Computed effective hole mass and minimum direct gap of crystals of four elements

The table lists 10 crystals of four elements with their effective hole mass and minimum direct gap. We calculated these values with PBEsol, using ABINIT. We used structures relaxed previously with PBE. We list the mean atomic mass for reference. It derives from the formula, not from the calculations.

\begin{tabular}{lrrrr}
\hline
crystal & structure & mean atomic mass (u) & hole mass (mₑ) & minimum direct gap (eV) \\
\hline
CaHfTa2O8 & P2 & 59.04 & 2.410 & 4.0 \\
ScAl2BiO6 & R3 & 40.39 & 1.727 & 2.8 \\
Li4ZrS3O & Cmc2\_1 & 25.68 & 1.182 & 2.6 \\
Mg2ZnSe2S & I-4m2 & 50.67 & 0.450 & 1.9 \\
ZnCdGe2O6 & R3 & 41.90 & 2.796 & 1.8 \\
SiGe2SnO8 & Cmm2 & 35.00 & 1.404 & 1.3 \\
ZnPb2Se2S & I-4m2 & 111.63 & 0.573 & 0.9 \\
AlGaInP3 & P3m1 & 50.74 & 0.228 & 0.9 \\
ZnCd2Se2S & I-4m2 & 80.03 & 0.178 & 0.6 \\
Ga5InAs3P3 & P3m1 & 65.09 & 0.084 & 0.4 \\
\hline
\end{tabular}

CaHfTa2O8 has the largest minimum direct gap in the table, at 4.0 eV. Ga5InAs3P3 has the smallest, at 0.4 eV. We observe a positive trend between the effective hole mass and the minimum direct gap. Exceptions may occur. An exception appears for ZnCdGe2O6 and ScAl2BiO6. Their effective hole masses are 2.796 mₑ and 1.727 mₑ, so the effective hole mass of ZnCdGe2O6 is larger. Their minimum direct gaps are 1.8 eV and 2.8 eV, so the minimum direct gap of ZnCdGe2O6 is smaller. For the 5 crystals that contain oxygen, the minimum direct gap averages 2.5 eV. For the others, it averages 0.9 eV.